# Table of Young's modulus, elastic constant C12, mean nearest-neighbour distance and density for crystals that contain scandium

Below are 9 crystals that contain scandium with their Young's modulus, elastic constant C12, mean nearest-neighbour distance and density, each calculated with PET-OMAD-S using UPET.

| crystal | structure | Young's modulus (GPa) | C12 (GPa) | mean nearest-neighbour distance (Å) | density (g/cm³) |
|---|---|---|---|---|---|
| ScAl3N4 | Pm-3m | 467 | 151.16 | 2.09 | 4.12 |
| ScGaO3 | R3c | 202 | 163.16 | 1.96 | 5.10 |
| NaLiSc2Se4 | P4/mmm | 94 | 21.47 | 2.67 | 4.44 |
| Sc2SnTe4 | I-4m2 | 69 | 14.50 | 2.88 | 5.71 |
| Sc2InN3 | P-3m1 | 288 | 118.65 | 2.25 | 5.88 |
| ScZn2Au | Heusler | 111 | 101.45 | 2.73 | 9.82 |
| NaSc2HgTe4 | P4/mmm | 59 | 19.86 | 2.98 | 6.47 |
| ScAuO2 | R-3m | 106 | 81.40 | 2.05 | 8.40 |
| Sc2ZnCuSi4 | P-4m2 | 162 | 79.19 | 2.58 | 4.52 |

Young's modulus and elastic constant C12 mostly rise together here. One exception: ScAl3N4 has a higher Young's modulus than ScGaO3 (467 GPa against 202 GPa), while its elastic constant C12 is lower (151.16 GPa against 163.16 GPa). The highest elastic constant C12 belongs to ScGaO3, the lowest to Sc2SnTe4.